# Crystals that contain tungsten and their calculated density and volume per atom

Below are the density and volume per atom of 11 crystals that contain tungsten. They were calculated with PBE. The program was VASP 6.6.1. The column for mean atomic mass needs no calculation. It is taken from the chemical formula.

| crystal | structure | density (g/cm³) | volume per atom (Å³) | mean atomic mass (u) |
|---|---|---|---|---|
| NbAl6W | Fm-3m | 2.8 | 32.24 | 54.83 |
| W3C2 | P-3m1 | 16.2 | 11.78 | 115.11 |
| RuRe4W | P6/mmm | 18.7 | 15.26 | 171.62 |
| W3Se | Cu3Au type | 15.8 | 16.59 | 157.62 |
| WP | Pnma | 12.2 | 14.62 | 107.41 |
| HfWSi3 | P3m1 | 8.7 | 17.04 | 89.32 |
| WSe2 | fluorite | 9.5 | 19.93 | 113.93 |
| WTe3Cl2 | P-6m2 | 5.9 | 29.93 | 106.26 |
| Sr2Hf2W | P3m1 | 8.6 | 27.61 | 143.21 |
| SmHfW | P-6m2 | 12.5 | 22.71 | 170.90 |
| WSi | CsCl type | 12.2 | 14.40 | 105.96 |

NbAl6W has the largest volume per atom in the table, at 32.24 Å³. W3C2 has the smallest, at 11.78 Å³. As a rule, a larger volume per atom goes with a lower density in this table.

Compare W3Se with WSi. The volume per atom is larger for W3Se (16.59 Å³ against 14.40 Å³). The density is higher for W3Se (15.8 g/cm³ against 12.2 g/cm³). This runs against the tendency. For W3Se, the mean atomic mass is 157.62 u. For WSi, it is 105.96 u. This gap in mass makes W3Se denser, even with its larger volume per atom. Density is simply mean atomic mass over volume per atom.